For 10 crystals that contain sulfur, the table gives the band gap and mean nearest-neighbour distance. These are calculated values, obtained with r2SCAN in VASP 6.6.1. Keep in mind that the mean atomic mass is simply worked out from the formula and is not an output of the calculations.

```
crystal              band gap (eV)  mean atomic mass (u)  mean nearest-neighbour distance (Å)
YSF (R-3m)                   3.454                    47                                2.334
GaS (rock salt)              0.000                    51                                2.607
Ga2GeS4 (I-4m2)              0.000                    49                                2.380
Ba2Ti2S5O (I4/mmm)           0.000                    55                                2.455
CuAg2AsS4 (I-42m)            0.342                    60                                2.312
Cr2CuS4 (spinel)             0.000                    42                                2.292
Mg2ZnCdTeSO2 (Pm)            0.200                    52                                2.154
BeS2 (Cccm)                  1.429                    24                                2.093
Cs2Y2Hg2Se5S (Amm2)          1.915                   106                                2.823
CeSO (half-Heusler)          1.288                    63                                2.632
```

Within this table, the band gap and the mean atomic mass look unrelated.